# Density, volume per atom and density of states near the Fermi level of crystals that contain rhodium

The table below covers 15 crystals that contain rhodium and gives the density, volume per atom and density of states near the Fermi level of each. LAK calculations in VASP 6.6.1 supply every value.

```
crystal	structure	density (g/cm³)	volume per atom (Å³)	DOS within 0.2 eV of the Fermi level (states/eV per atom)
AlRh	CsCl type	7.9	13.6	0.240
TaRh3	Cu3Au type	13.4	15.1	0.510
Ti3AlRh4	Im-3m	8.1	15.0	1.198
NiRhAs	P4/nmm	9.6	13.7	0.160
Al3NiPtRh	P3m1	9.0	13.5	0.515
Pt3Rh	Cu3Au type	18.3	15.7	1.815
CaRh2	cubic Laves	7.3	18.6	0.986
Rh3Si2	P-3m1	8.5	14.3	0.244
Al3RhRu2	P-3m1	7.9	13.6	0.447
TiRh	CsCl type	8.1	15.4	1.433
ThRh	Cmcm	11.4	24.5	0.573
Al3NiRhIr	P3m1	9.1	13.2	0.516
RhB	NiAs type	9.1	10.4	0.124
Li2AlRh	F-43m	4.4	13.5	0.320
HfRhGe	P-62m	11.6	16.9	0.550
```

The data show a tendency for the volume per atom to follow the density of states near the Fermi level, so crystals with a higher density of states near the Fermi level mostly show a larger volume per atom. The tendency does not hold for Al3NiRhIr and NiRhAs. Although Al3NiRhIr has a higher density of states near the Fermi level (0.516 states/eV per atom, against 0.160 states/eV per atom for NiRhAs), its volume per atom of 13.2 Å³ is smaller than the 13.7 Å³ of NiRhAs. ThRh has the largest volume per atom in the table, at 24.5 Å³, and RhB has the smallest, at 10.4 Å³.